### Crystals that contain silicon: calculated density, volume per atom and minimum direct gap

For 15 crystals that contain silicon, the density, volume per atom and minimum direct gap were calculated with PBEsol in CP2K. The values are collected in the following table. Unlike the other columns, the mean atomic mass is obtained from the formula rather than from the calculations.

| crystal | structure | density (g/cm³) | volume per atom (Å³) | mean atomic mass (u) | minimum direct gap (eV) |
|---|---|---|---|---|---|
| SiSn | P6_3/mmc | 4.4 | 27.80 | 73 | 0.2 |
| Si7Ge | P-4m2 | 2.7 | 20.65 | 34 | 0.6 |
| OsSi | P2_13 | 13.6 | 13.37 | 109 | 0.6 |
| TiSi2C3 | P3m1 | 3.5 | 11.22 | 23 | 0.6 |
| SiGe | R-3m | 3.8 | 21.92 | 50 | 0.8 |
| SiGe3O8 | P2/m | 5.6 | 9.28 | 31 | 1.6 |
| Hf2SiPbO8 | P2 | 8.8 | 11.33 | 60 | 2.0 |
| Hf2SiPbO8 | I-4m2 | 8.1 | 12.30 | 60 | 2.0 |
| Hf3Si3N8 | P-6 | 6.5 | 13.38 | 52 | 2.2 |
| SiC2N4 | Pm | 3.4 | 7.51 | 15 | 2.3 |
| ZrSi2GeO8 | C2/m | 5.0 | 9.60 | 29 | 2.8 |
| SnSiO4 | P2_1 | 3.3 | 17.49 | 35 | 2.8 |
| SiC2 | P3m1 | 3.2 | 8.91 | 17 | 3.0 |
| Si3GeO8 | C2/m | 4.7 | 8.38 | 24 | 3.3 |
| MgSiN2 | Pna2_1 | 3.1 | 10.83 | 20 | 4.3 |

The mean atomic mass and the density tend to rise together: where the mean atomic mass is higher, the density is mostly higher too. The comparison of Si7Ge with TiSi2C3 departs from the trend: the mean atomic mass is 34 u for Si7Ge and 23 u for TiSi2C3, but the density is 2.7 g/cm³ and 3.5 g/cm³, so Si7Ge has the lower value. Although its atoms are heavier, Si7Ge is the less dense of the two, because they take up more room: 20.65 Å³ per atom against 11.22 Å³ for TiSi2C3. The mean density is 7.8 g/cm³ among the 3 crystals that contain hafnium and 4.7 g/cm³ among the others. Of all entries, OsSi shows the highest density and Si7Ge the lowest, with values of 13.6 g/cm³ and 2.7 g/cm³.